The table lists 9 point defects in crystals that contain zirconium with their maximum shift of a host atom and defect formation energy. All values were calculated with r2SCAN in GPAW.

```
crystal,crystal structure,defect,max. shift of a host atom (Å),defect formation energy (eV)
ZrTiPt2Sn2,R3m,"Pt-on-Zr antisite, cell of 24 atoms",0.05,4.279
ZrCoBi,half-Heusler,"Bi vacancy, cell of 23 atoms",0.05,5.097
ZrSnS4,Pc,"Sn-on-Zr antisite, cell of 24 atoms",0.17,4.769
Zr2HfTiO8,I-42m,"Zr vacancy, cell of 23 atoms",0.33,17.689
ZrB2,P6/mmm,"Zr vacancy, cell of 23 atoms",0.02,2.656
ZrSO,P4/nmm,"O interstitial, cell of 25 atoms",0.49,-0.097
Zr2Ga,I4/mcm,"Zr-on-Ga antisite, cell of 24 atoms",0.06,0.677
ZrV2,cubic Laves,"V vacancy, cell of 23 atoms",0.10,2.005
ZrW2,cubic Laves,"Zr vacancy, cell of 23 atoms",0.02,6.246
```

Here the maximum shift of a host atom and the defect formation energy seem unrelated. Neither tracks the other in a clear way. We consider neutral defects only. Their energies assume that atoms are exchanged with the pure elements.